Notes on surface energy and mean nearest-neighbour distance of films with (10-10) faces

I ran MACE-MPA-0 calculations in MACE for 17 films with (10-10) faces and collected their surface energy and mean nearest-neighbour distance in the table below.

| crystal | crystal structure | film | surface energy (J/m²) | mean nearest-neighbour distance (Å) |
|---|---|---|---|---|
| CsCaBr3(10-10) | P6_3/mmc | 20.0 Å | 0.1 | 3.093 |
| MnCdTe2(10-10) | P-3m1 | 11.0 Å | 0.2 | 2.895 |
| GaSe(10-10) | NiAs type | 9.8 Å | 0.2 | 2.724 |
| ScAuO2(10-10) | P6_3/mmc | 5.6 Å | 0.8 | 2.051 |
| ZnO(10-10) | wurtzite | 11.2 Å | 0.9 | 1.952 |
| YMgTl(10-10) | P-62m | 13.1 Å | 1.0 | 3.010 |
| LaZnNi(10-10) | P-62m | 12.3 Å | 1.0 | 2.702 |
| LaZnPd2(10-10) | P6_3/mmc | 3.8 Å | 1.2 | 2.629 |
| CoNi2Si6(10-10) | P-3m1 | 13.1 Å | 1.4 | 2.298 |
| AlGa5N6(10-10) | P31m | 14.4 Å | 1.6 | 1.913 |
| FePd(10-10) | R-3m | 4.7 Å | 1.6 | 2.508 |
| NiPdSi(10-10) | P-62m | 15.8 Å | 1.7 | 2.355 |
| HfAl2(10-10) | P6_3/mmc | 9.1 Å | 1.7 | 2.727 |
| TaN(10-10) | P-62m | 16.5 Å | 1.7 | 2.061 |
| YOs2(10-10) | P6_3/mmc | 13.6 Å | 1.8 | 2.730 |
| Hf(10-10) | hcp | 13.9 Å | 1.8 | 3.073 |
| ZrOs2(10-10) | P6_3/mmc | 13.4 Å | 2.4 | 2.667 |

I see no clear relation between surface energy and mean nearest-neighbour distance in this table. CsCaBr3(10-10) has the largest mean nearest-neighbour distance in the table, 3.093 Å, and AlGa5N6(10-10) has the smallest mean nearest-neighbour distance, 1.913 Å.